This table holds the calculated formation energy, density of states near the Fermi level and mean nearest-neighbour distance of 11 crystals that contain silicon. The calculations were done in VASP 6.6.1 at the PBE level.

<table>
<tr><th>crystal</th><th>formation energy (eV/atom)</th><th>DOS within 0.2 eV of the Fermi level (states/eV per atom)</th><th>mean nearest-neighbour distance (Å)</th></tr>
<tr><td>Ba3Cu3SiGe2 (R32)</td><td>-0.3399</td><td>0.690</td><td>2.776</td></tr>
<tr><td>Si2Sn (antifluorite)</td><td>0.7436</td><td>0.602</td><td>2.838</td></tr>
<tr><td>Ti3TaSi3Ge (Pm)</td><td>-0.6197</td><td>0.557</td><td>2.504</td></tr>
<tr><td>Ta2SiN (P4/mmm)</td><td>-0.0006</td><td>0.526</td><td>2.397</td></tr>
<tr><td>Pd2Si3 (P-3m1)</td><td>-0.1525</td><td>0.479</td><td>2.488</td></tr>
<tr><td>CoPd5Si2Ge (Amm2)</td><td>-0.5349</td><td>0.454</td><td>2.404</td></tr>
<tr><td>CuAuSi4Sn4 (C2)</td><td>0.1556</td><td>0.315</td><td>2.568</td></tr>
<tr><td>ZrNiSi4 (R-3m)</td><td>-0.4036</td><td>0.284</td><td>2.400</td></tr>
<tr><td>In2CdSiO6 (P4/mmm)</td><td>-0.9476</td><td>0.205</td><td>2.028</td></tr>
<tr><td>Si4SnPbC4 (P3m1)</td><td>0.2895</td><td>0.184</td><td>2.005</td></tr>
<tr><td>Si2GeSn (R3m)</td><td>0.1290</td><td>0.058</td><td>2.473</td></tr>
</table>

Of all crystals here, In2CdSiO6 comes out with the lowest formation energy, -0.9476 eV/atom. At the other end is Si2Sn, with 0.7436 eV/atom. Knowing the mean nearest-neighbour distance of a crystal here does not tell you much about its formation energy. Compare Ti3TaSi3Ge and Si2GeSn: with a mean nearest-neighbour distance of 2.504 Å and 2.473 Å, they are very close, yet the formation energy is -0.6197 eV/atom for one and 0.1290 eV/atom for the other.